Maximum shift of a host atom and defect formation energy of point defects in crystals that contain platinum

Below are the maximum shift of a host atom and defect formation energy of 9 point defects in crystals that contain platinum. They come from PET-OMAD-S calculations in UPET 0.3.1.

| crystal | crystal structure | defect | max. shift of a host atom (Å) | defect formation energy (eV) |
|---|---|---|---|---|
| Al3Pt2 | P-3m1 | Pt vacancy, cell of 29 atoms | 0.1 | 0.76 |
| NbPt2Si3 | Pmc2_1 | Nb-on-Pt antisite (5-fold site), cell of 24 atoms | 0.2 | 2.07 |
| PtRu3 | Cu3Au type | Ru-on-Pt antisite, cell of 32 atoms | 0.0 | -0.07 |
| Al2Pt | antifluorite | Pt vacancy, cell of 47 atoms | 0.0 | 0.98 |
| NiPd2PtSi4 | Pm | Pt vacancy (site 1 of 2), cell of 31 atoms | 0.3 | 2.42 |
| Pd5PtSi3 | Amm2 | Pd-on-Si antisite (next to 8 Pd and 1 Pt), cell of 36 atoms | 0.2 | 2.53 |
| MgIn3Pt2 | R3m | B interstitial, cell of 25 atoms | 0.6 | 2.08 |
| LaPt5 | P6/mmm | Pt interstitial, cell of 37 atoms | 0.5 | 1.21 |
| PdPt | P4/mmm | Pt vacancy, −0.75% biaxial strain in the (001) plane, cell of 31 atoms | 0.1 | 1.49 |

Crystals with a larger maximum shift of a host atom tend to have a higher defect formation energy. The Pt interstitial in LaPt5 and the Pd-on-Si antisite in Pd5PtSi3 go against this trend. The maximum shift of a host atom of the Pt interstitial in LaPt5 is larger (0.5 Å against 0.2 Å). Yet its defect formation energy is lower: 1.21 eV against 2.53 eV.

The defects are neutral, and their energies are given for exchange of atoms with the pure elements.